### Computed Drude plasma energy, Fermi velocity and formation energy for crystals that contain platinum

The 13 crystals that contain platinum in the table were treated with r2SCAN in the unnamed code, and their Drude plasma energy, Fermi velocity and formation energy are given as calculated. The column of mean atomic mass is fixed by the composition and does not depend on the calculations.

| crystal | structure | mean atomic mass (u) | Drude plasma energy (eV) | mean Fermi velocity (×10⁵ m/s) | formation energy (eV/atom) |
|---|---|---|---|---|---|
| Au3Pt | I4/mmm | 196.50 | 6.90 | 9.62 | 0.027 |
| PtIrWMo | Pmmm | 166.77 | 6.21 | 5.20 | -0.282 |
| PtMo | Pmma | 145.52 | 5.20 | 4.07 | -0.348 |
| PtWMo2 | P4/mmm | 142.71 | 7.54 | 6.26 | -0.048 |
| CuPtIrRu | P3m1 | 137.98 | 6.32 | 4.24 | 0.060 |
| PtRu3 | Pmmm | 124.57 | 8.11 | 4.87 | 0.051 |
| AlCuPt2 | P3m1 | 120.17 | 5.73 | 6.62 | -0.357 |
| TiAgPtRu | F-43m | 112.97 | 4.45 | 3.07 | -0.243 |
| NiPtMo2 | Pmm2 | 111.42 | 5.03 | 3.54 | -0.150 |
| Al2PtW | P4/mmm | 108.22 | 6.60 | 7.03 | -0.451 |
| Cu2PtRh | I4/mmm | 106.27 | 5.23 | 2.51 | 0.003 |
| Cu3Pt | Pmmm | 96.43 | 6.51 | 7.14 | -0.117 |
| TiAlCuPt | F-43m | 83.37 | 1.88 | 2.75 | -0.776 |

- Crystals with a higher Drude plasma energy tend to have a higher Fermi velocity as well.
- Compared with Cu3Pt, PtRu3 has a higher Drude plasma energy (8.11 eV against 6.51 eV) but a lower Fermi velocity (4.87 ×10⁵ m/s against 7.14 ×10⁵ m/s), contrary to the trend.
- Comparing PtWMo2 with Al2PtW gives a further deviation, since PtWMo2 combines the higher Drude plasma energy (7.54 eV, against 6.60 eV for Al2PtW) with the lower Fermi velocity (6.26 ×10⁵ m/s, against 7.03 ×10⁵ m/s).
- PtRu3 has the highest Drude plasma energy in the table, at 8.11 eV, and TiAlCuPt the lowest, at 1.88 eV.